# Density of states near the Fermi level and distance to the site's neighbours for a set of copper-doped crystals

Calculations with r2SCAN in VASP provided the density of states near the Fermi level and distance to the site's neighbours of the 15 copper-doped crystals in the table.

| crystal | crystal structure | defect | DOS within 0.4 eV of the Fermi level (states/eV per atom) | mean distance to neighbours (Å) |
|---|---|---|---|---|
| Zr3Au | Pm-3n | Cu-doped, cell of 32 atoms | 1.0 | 3.0622 |
| Al3Ag | Cmmm | Cu-doped, cell of 32 atoms | 0.3 | 2.7836 |
| Zr2Fe | I4/mcm | Cu-doped, cell of 24 atoms | 0.9 | 2.7803 |
| MgMn | CsCl type | Cu-doped, cell of 32 atoms | 0.4 | 2.7513 |
| AuSb2 | Pa-3 | Cu-doped, cell of 24 atoms | 0.4 | 2.6883 |
| MnPd | CsCl type | Cu-doped, cell of 32 atoms | 0.5 | 2.6550 |
| TiCrP | P-62m | Cu-doped, cell of 27 atoms | 0.5 | 2.6427 |
| Cr3Si | Pm-3n | Cu-doped, cell of 32 atoms | 0.7 | 2.6170 |
| AlNi3 | Cu3Au type | Cu-doped, cell of 32 atoms | 0.6 | 2.5102 |
| PdAs2 | Pa-3 | Cu-doped, cell of 24 atoms | 0.3 | 2.4875 |
| Ni2B | I4/mcm | Cu-doped, cell of 24 atoms | 0.6 | 2.4631 |
| CoIrSi4 | P4/mmm | Cu-doped, cell of 24 atoms | 0.3 | 2.4300 |
| Co9S8 | Fm-3m | Cu-doped, cell of 34 atoms | 0.5 | 2.4290 |
| MnGaCo2 | Heusler | Cu-doped, cell of 32 atoms | 0.7 | 2.4169 |
| BeCo | CsCl type | Cu-doped, cell of 32 atoms | 0.8 | 2.3113 |

Within this table, the distance to the site's neighbours cannot be inferred from the density of states near the Fermi level. The two show no clear trend.